### Calculated density and volume per atom of crystals that contain iron

The table lists the density and volume per atom of 15 crystals that contain iron, calculated with SevenNet-0 in SevenNet. No calculation is needed for the mean atomic mass, which follows from the composition given by the formula.

| crystal | mean atomic mass (u) | density (g/cm³) | volume per atom (Å³) |
|---|---|---|---|
| Fe2Ni3Pt3 (P4mm) | 109.13 | 13.97 | 13.0 |
| HfFePb (P-62m) | 147.18 | 12.51 | 19.5 |
| FePd (P4/mmm) | 81.13 | 9.77 | 13.8 |
| FeNi3 (Pmmn) | 57.98 | 8.77 | 11.0 |
| Mn2Fe2CoNi3 (P4mm) | 57.07 | 8.71 | 10.9 |
| Fe13Co3 (P4/mmm) | 56.42 | 8.02 | 11.7 |
| MnFe2Ni (Pmmm) | 56.33 | 7.92 | 11.8 |
| FeAuSO (Cmme) | 75.22 | 7.85 | 15.9 |
| LaTaFe4Si4 (C2/m) | 65.56 | 7.58 | 14.4 |
| Fe2B (I4/mcm) | 40.83 | 7.52 | 9.0 |
| FeCoB2 (Pmc2_1) | 34.10 | 7.24 | 7.8 |
| Fe2Si (P-3m1) | 46.59 | 7.19 | 10.8 |
| TiVMnFe (P4mm) | 52.40 | 7.10 | 12.3 |
| InFeO3 (cubic perovskite) | 43.73 | 6.38 | 11.4 |
| LaFe2Si2 (I4/mmm) | 61.35 | 6.25 | 16.3 |

The largest volume per atom in the table belongs to HfFePb (19.5 Å³), the smallest volume per atom to FeCoB2 (7.8 Å³). A higher mean atomic mass is, for most entries, accompanied by a larger volume per atom. Fe2Ni3Pt3 and LaFe2Si2 run counter to this tendency. With 109.13 u, Fe2Ni3Pt3 has a higher mean atomic mass than LaFe2Si2 with 61.35 u, but a smaller volume per atom: 13.0 Å³ compared with 16.3 Å³. The comparison of FeNi3 with TiVMnFe also departs from the trend. Although the mean atomic mass of FeNi3 is higher (57.98 u compared with 52.40 u), its volume per atom of 11.0 Å³ is smaller than the 12.3 Å³ found for TiVMnFe. The 3 crystals that contain cobalt have a mean volume per atom of 10.1 Å³, compared with 13.3 Å³ for the others.